This table covers 10 crystals that contain chromium. Its columns give the density and mean nearest-neighbour distance, computed with PET-OMat-S using UPET 0.3.1.

| crystal | structure | density (g/cm³) | mean nearest-neighbour distance (Å) |
|---|---|---|---|
| CrPd3Pt | Cm | 12.6 | 2.73 |
| CsKCr4As4 | C2/m | 5.3 | 2.63 |
| ScCr2 | P6_3/mmc | 5.5 | 2.63 |
| CrW | CsCl type | 14.1 | 2.62 |
| MnCrCoRh | P4/mmm | 8.7 | 2.54 |
| LiCrSeS | Cm | 4.1 | 2.51 |
| CrNi10W | Cm | 10.1 | 2.48 |
| Hf2CrCN2 | I4mm | 11.0 | 2.15 |
| Ta2CrN3 | P-62m | 11.7 | 2.00 |
| CrPbO4 | Cmmm | 7.3 | 1.98 |

In the table, CrW has the highest density. That value is 14.1 g/cm³. At the other end sits LiCrSeS, with 4.1 g/cm³. Put the density next to the mean nearest-neighbour distance. No clear pattern shows up in this set.